Calculated lattice parameter b and minimum optical phonon frequency of crystals of space group P2/c that contain oxygen

Using the unnamed code with r2SCAN, we computed lattice parameter b and minimum optical phonon frequency for 12 crystals of space group P2/c that contain oxygen. The values follow.

```
crystal  b (Å)  min. optical phonon at Γ (cm⁻¹)
YNbO4     5.43                            138.6
YTaO4     5.46                            119.6
ScTaO4    5.69                            115.6
ZrHfO4    5.66                            113.0
ZrTiO4    5.51                            111.9
GdTaO4    5.51                            106.5
LaTaO4    5.72                            101.7
MgWO4     5.69                             97.7
NiWO4     5.66                             96.3
NbTlO4    5.90                             84.1
NbBiO4    5.64                             56.7
ZnSnO3    5.22                             47.5
```

NbTlO4 shows the largest lattice parameter b here (5.90 Å), while ZnSnO3 shows the smallest (5.22 Å). No clear link between the lattice parameter b and the minimum optical phonon frequency appears here.